**Density of states near the Fermi level and work function of films with (10-10) faces**

The table lists density of states near the Fermi level and work function for 13 films with (10-10) faces, calculated with PBEsol in VASP.

| crystal | crystal structure | film | DOS within 0.2 eV of the Fermi level (states/eV per atom) | work function (eV) |
|---|---|---|---|---|
| Pd2Ge(10-10) | P-62m | 17.3 Å | 0.26 | 4.78 |
| CdNiSn2(10-10) | P-3m1 | 3.7 Å | 0.76 | 4.36 |
| Ni3Mo2P(10-10) | P6_3/mmc | 8.1 Å | 1.07 | 4.82 |
| TaN(10-10) | P-62m | 15.0 Å | 0.36 | 3.92 |
| ZrTa2N3(10-10) | – | 8 Å, Zr at the surface | 0.40 | 3.60 |
| Zn3Ag2(10-10) | – | 12 Å, Ag at the surface | 0.34 | 4.83 |
| Y(10-10) | hcp | 6.2 Å | 1.52 | 3.27 |
| Ti2CN(10-10) | R-3m | 3.5 Å | 0.38 | 3.29 |
| Tc(10-10) | hcp | 4.7 Å | 1.16 | 4.61 |
| Ta3NbC2(10-10) | – | 11 Å, Nb at the surface | 0.59 | 3.30 |
| CoTe(10-10) | NiAs type | 6.7 Å | 0.92 | 4.67 |
| TaW2N3(10-10) | P-62m | 17.3 Å | 0.48 | 4.61 |
| MgSc2Cu3Si3(10-10) | – | 11 Å, Mg at the surface | 0.46 | 4.00 |

Of all entries, Zn3Ag2(10-10) reaches the largest work function, 4.83 eV, while Y(10-10) has the smallest work function, 3.27 eV. A plot of work function against density of states near the Fermi level for these crystals would show scatter rather than a trend.